Results for crystals of space group P3m1: formation energy and density of states near the Fermi level

The table below lists the formation energy and density of states near the Fermi level of 7 crystals of space group P3m1. All values were calculated with PBEsol in GPAW.

```
crystal	formation energy (eV/atom)	DOS within 0.2 eV of the Fermi level (states/eV per atom)
FePd	0.05	1.02
B4PN3	-0.70	0.08
InAg2Au2	0.00	0.29
In4CoCu3	0.29	0.71
InNiAu	-0.08	0.51
CuBiSe2	-0.08	0.44
In4AuPd3	-0.20	0.37
```

The highest density of states near the Fermi level in the table belongs to FePd, with 1.02 states/eV per atom. The lowest density of states near the Fermi level is that of B4PN3, with 0.08 states/eV per atom. In general, the formation energy tends to be higher where the density of states near the Fermi level is higher. One deviation concerns InNiAu and InAg2Au2. The density of states near the Fermi level is higher for InNiAu, at 0.51 states/eV per atom against 0.29 states/eV per atom, but the formation energy of InNiAu, -0.08 eV/atom, is lower than that of InAg2Au2, 0.00 eV/atom.